The table lists Poisson's ratio, elastic constant C12 and density for 11 crystals of space group P3m1, all calculated with PET-OMat-S+D3(BJ) in UPET.

| crystal | Poisson's ratio | C12 (GPa) | density (g/cm³) |
|---|---|---|---|
| GaAlN2 | 0.243 | 123.4 | 4.7 |
| ZnCdHgSe3 | 0.354 | 41.6 | 6.3 |
| Al3SbAs2 | 0.274 | 40.9 | 3.9 |
| Zn4Te3Se | 0.314 | 40.8 | 5.6 |
| AlInSbAs | 0.296 | 40.6 | 4.9 |
| Sn3SeS5 | 0.283 | 37.9 | 4.7 |
| Al2Ga4Sb3As3 | 0.267 | 36.9 | 5.0 |
| HgCdTe2 | 0.359 | 35.7 | 6.7 |
| ZrHfSnS6 | 0.233 | 34.8 | 4.9 |
| GaIn2Sb3 | 0.308 | 32.5 | 5.6 |
| GaIn3TeSe3 | 0.283 | 22.2 | 5.5 |

The highest density in the table is that of HgCdTe2 (6.7 g/cm³), the lowest that of Al3SbAs2 (3.9 g/cm³). Where the density is higher, the Poisson's ratio tends to be higher as well. Against the trend, ZrHfSnS6 has a Poisson's ratio of 0.233, lower than the 0.274 of Al3SbAs2, even though its density of 4.9 g/cm³ is higher than the 3.9 g/cm³ of Al3SbAs2. A further case: density is 5.0 g/cm³ for Al2Ga4Sb3As3 and 4.7 g/cm³ for Sn3SeS5, so Al2Ga4Sb3As3 has the higher density. Even so, the Poisson's ratio of Al2Ga4Sb3As3 (0.267) is lower than that of Sn3SeS5 (0.283). For the 4 entries that contain aluminium, the mean density comes to 4.6 g/cm³, against 5.6 g/cm³ for the others.

Bear in mind that some of these crystals exist only on paper. Calculations like these do not show whether they can be made.